### Results for crystals of space group P-43m that contain silicon: Poisson's ratio, volume per atom, transverse speed of sound and Young's modulus

We calculated the Poisson's ratio, volume per atom, transverse speed of sound and Young's modulus of 8 crystals of space group P-43m that contain silicon with PBE, using VASP, and the results are given below.

```
crystal      Poisson's ratio  volume per atom (Å³)  transverse speed of sound (km/s)  Young's modulus (GPa)
Ti4NiPt3Si4            0.304                  16.4                              3.04                    192
V4Co4Si3Sn             0.283                  14.0                              3.78                    233
Si7C                   0.215                  17.5                              5.46                    177
Si4GeC3                0.214                  12.9                              5.49                    261
Si4Ge3Sn               0.207                  23.4                              3.52                    119
Si3SnC4                0.188                  11.8                              5.76                    349
Si3GeC4                0.164                  10.9                              6.70                    408
SiC7                   0.123                   6.9                             10.00                    755
```

The smallest volume per atom in the table belonged to SiC7 (6.9 Å³), the largest to Si4Ge3Sn (23.4 Å³). The order by volume per atom was the exact reverse of the order by Young's modulus for every crystal in the table. Averaged over the 5 crystals that contain carbon, the volume per atom was 12.0 Å³, compared with 17.9 Å³ for the others. PBE usually gives volumes slightly larger than measured, and so densities slightly too low.